Crystals of three elements: formation energy and mean nearest-neighbour distance

I computed formation energy and mean nearest-neighbour distance for 19 crystals of three elements with PBEsol, using Quantum ESPRESSO 7.5. The results are in the table. The mean atomic mass follows from the formula alone.

```
crystal                    mean atomic mass (u)  formation energy (eV/atom)  mean nearest-neighbour distance (Å)
Li7TiO6 (R3)                               13.7                     -2.0903                               1.9061
Cu2P2O7 (C2/m)                             27.4                     -1.6374                               1.6041
FeNiF4 (Cmmm)                              31.8                     -1.7516                               1.9970
Mg3FeS8 (R-3)                              32.1                     -0.8330                               2.2346
Sc2NbO5 (Cmc2_1)                           32.9                     -3.2109                               1.9942
Si8Ge7C (F-43m)                            46.6                      0.1431                               2.2545
WMoO6 (Cmcm)                               47.0                     -2.0797                               1.8099
TiSnS4 (Imma)                              49.1                     -0.8309                               2.4547
NaAg3F4 (Pm-3m)                            52.8                     -1.2946                               2.4304
CoRuSi2 (P2_1)                             54.0                     -0.6498                               2.3216
YTaO4 (C2/c)                               55.6                     -3.3622                               1.9560
Al2CuAg (P2/m)                             56.3                     -0.0657                               2.6637
BaPH (R3m)                                 56.4                     -0.7734                               1.9123
Hf3SiO8 (Cmmm)                             57.6                     -3.3112                               1.9136
Ru2SiO (P-6m2)                             61.6                     -0.2526                               2.2965
SrTaO3 (cubic perovskite)                  63.3                     -2.9676                               2.1761
TaAgO3 (Cmcm)                              67.4                     -1.9025                               1.9571
Si5GePb2 (Cm)                              78.4                      0.2903                               2.4591
NaGaTe2 (I4/mcm)                           87.0                     -0.5628                               2.8316
```

The mean nearest-neighbour distance is largest for NaGaTe2, with 2.8316 Å, and smallest for Cu2P2O7, with 1.6041 Å. The mean nearest-neighbour distance and the formation energy tend to rise together in this table. One exception: Sc2NbO5 has a larger mean nearest-neighbour distance than Cu2P2O7, 1.9942 Å against 1.6041 Å, but its formation energy is lower, -3.2109 eV/atom against -1.6374 eV/atom. A further case is SrTaO3 and BaPH. SrTaO3 has a larger mean nearest-neighbour distance than BaPH (2.1761 Å vs. 1.9123 Å), while its formation energy is lower (-2.9676 eV/atom vs. -0.7734 eV/atom).